For 14 films with (100) faces that contain oxygen, surface energy and mean nearest-neighbour distance were calculated with PET-OMat-S using UPET 0.3.1. The results are tabulated below.

```
crystal        crystal structure    film  surface energy (J/m²)  mean nearest-neighbour distance (Å)
LiMnAsO4(100)                I-4  10.0 Å                  0.566                                 1.79
TiSiO4(100)                 Cmmm   9.4 Å                  0.744                                 1.79
TaVO4(100)                  Cmmm  13.1 Å                  1.349                                 1.93
ZrSO(100)                 P4/nmm  14.4 Å                  0.757                                 2.33
CuBiTeO(100)              P4/nmm   6.0 Å                  0.374                                 2.38
HfTiO4(100)                 P2_1   4.9 Å                  1.085                                 1.93
IrWO4(100)                  Cmmm  13.1 Å                  1.561                                 1.99
NaNiO2(100)                 C2/m   5.0 Å                  1.062                                 1.95
TiGeO4(100)                 Imm2   7.4 Å                  0.360                                 1.74
LiMnPO4(100)                 I-4   7.2 Å                  0.607                                 1.67
PbSbClO2(100)               Cmcm   8.5 Å                  0.530                                 2.33
VSbO4(100)                 I-4m2   3.9 Å                  0.259                                 1.82
TiWO5(100)                Pmn2_1   7.6 Å                  0.500                                 1.82
VPO4(100)                    I-4   7.9 Å                  0.656                                 1.61
```

- Of the crystals listed, CuBiTeO(100) has the largest mean nearest-neighbour distance (2.38 Å) and VPO4(100) the smallest mean nearest-neighbour distance (1.61 Å).
- The mean nearest-neighbour distance varies without clear regard to the surface energy.
- For TiSiO4(100) and ZrSO(100), the surface energy is nearly equal (0.744 J/m², 0.757 J/m²), whereas the mean nearest-neighbour distance is clearly not (1.79 Å, 2.33 Å).